**Table of minimum direct gap and mean nearest-neighbour distance for single layers**

I calculated the minimum direct gap and mean nearest-neighbour distance for 7 single layers with PBEsol, using SIESTA 5.4.2, and list the results below.

| crystal | minimum direct gap (eV) | mean nearest-neighbour distance (Å) |
|---|---|---|
| GeSnSe4 | 0.4 | 2.6257 |
| Mo3Se5S | 0.6 | 2.4505 |
| SnBiSbTe4 | 0.8 | 3.0814 |
| BP | 0.9 | 1.8731 |
| Ge2Sn2P2IBr | 1.0 | 2.6236 |
| W2Te3S | 1.3 | 2.6177 |
| SnIBr | 2.7 | 3.0549 |

The mean nearest-neighbour distance ranges from 1.8731 Å for BP to 3.0814 Å for SnBiSbTe4. The minimum direct gap and the mean nearest-neighbour distance do not follow each other in any clear way here.